Calculations with PBEsol in VASP gave change in volume per atom, substitution energy and maximum atomic spin moment for 7 fluorine-doped crystals that contain oxygen. The table collects the results.

| crystal | crystal structure | defect | change in volume (%) | substitution energy (eV) | max. spin moment of an atom (μB) |
|---|---|---|---|---|---|
| TiSi3O8 | Immm | F-doped, cell of 36 atoms | 0.6 | 0.52 | 0.3 |
| LiTaO3 | Cmcm | F-doped, cell of 30 atoms | 0.2 | 1.15 | 0.3 |
| YNbSi2O8 | I-4 | F-doped, cell of 24 atoms | 2.5 | 0.43 | 0.5 |
| Cs3TaO8 | I-42m | F-doped, cell of 24 atoms | 3.6 | -2.32 | 0.4 |
| SiO2 | I-42d | F-doped, cell of 24 atoms | 3.7 | 3.82 | 0.1 |
| YScO3 | R32 | F-doped, cell of 30 atoms | 1.0 | 1.40 | 0.2 |
| Li3PO4 | Pmn2_1 | F-doped, cell of 32 atoms | 2.5 | 1.98 | 0.3 |

Of the crystals in the table, F-doped SiO2 has the largest change in volume per atom, at 3.7 %. The smallest change in volume per atom belongs to F-doped LiTaO3, at 0.2 %. The substitution energy does not follow the change in volume per atom in any clear way here.